## Calculated ionisation energy and band gap of films that contain aluminium

The table lists the ionisation energy and band gap of 9 films that contain aluminium. All values were calculated with PBE+D3(BJ) in GPAW. The crystal structures were relaxed with PBEsol before these calculations.

```
crystal            crystal structure    film  ionisation energy (eV)  band gap (eV)
Al2O3(0001)                     R-3c  10.8 Å                    6.55           4.85
AlGa2N3(010)                    Imm2  14.2 Å                    5.87           2.18
GaAlSb2(11-20)                   R3m   4.3 Å                    4.77           1.26
AlGa2As2P(11-20)                P3m1   7.9 Å                    5.21           1.09
AlP(110)                 zinc blende   9.7 Å                    5.72           1.00
AlIn2SbAs2(11-20)               P3m1   8.7 Å                    4.91           0.99
AlN(110)                   rock salt   7.2 Å                    4.49           0.77
AlGaInP3(010)                   Imm2   5.9 Å                    5.32           0.40
AlIn4Sb3As2(010)                  Cm   6.7 Å                    4.65           0.26
```

Crystals with a higher ionisation energy mostly have a larger band gap as well. This is a trend, not a strict rule. An exception is AlGaInP3(010). Its ionisation energy is higher than that of GaAlSb2(11-20), at 5.32 eV against 4.77 eV. Its band gap is smaller, though, at 0.40 eV against 1.26 eV.

3 crystals in the table contain antimony. Their mean ionisation energy is 4.78 eV. The other crystals have a mean ionisation energy of 5.53 eV. Al2O3(0001) has the highest ionisation energy in the table, at 6.55 eV. AlN(110) has the lowest ionisation energy, at 4.49 eV.